### Crystals that contain potassium: volume per atom and formation energy

Using MACE 0.3.16 with MACE-MPA-0, volume per atom and formation energy were computed for 9 crystals that contain potassium, and these values make up the table below.

| crystal | structure | volume per atom (Å³) | formation energy (eV/atom) |
|---|---|---|---|
| KHg2 | Imma | 34.5 | -0.28 |
| K3Ag3Bi2 | P-6m2 | 32.7 | 0.00 |
| K2HgSnCl6 | P4/mmm | 32.2 | -1.35 |
| KH2N | I-4 | 19.4 | -0.43 |
| KAlSnO4 | P31c | 18.5 | -2.25 |
| K2TaNbO6 | C2 | 16.6 | -2.63 |
| KCO2 | Pbam | 15.1 | -1.73 |
| KCaHfNbO6 | F-43m | 13.6 | -3.02 |
| K3TaNb2O9 | P4mm | 13.5 | -2.67 |

If the rows are compared pairwise, the one with the higher formation energy usually also has the larger volume per atom. K3Ag3Bi2 runs against this trend. Its formation energy is higher than that of KHg2 (0.00 eV/atom against -0.28 eV/atom), yet its volume per atom is smaller (32.7 Å³ against 34.5 Å³). Reading down the column, K3Ag3Bi2 has the highest formation energy, 0.00 eV/atom, and KCaHfNbO6 the lowest, -3.02 eV/atom. The 5 crystals that contain oxygen have a mean formation energy of -2.46 eV/atom. The others average -0.52 eV/atom.

As for making these crystals, the calculations leave the question open. Some of them exist only on paper.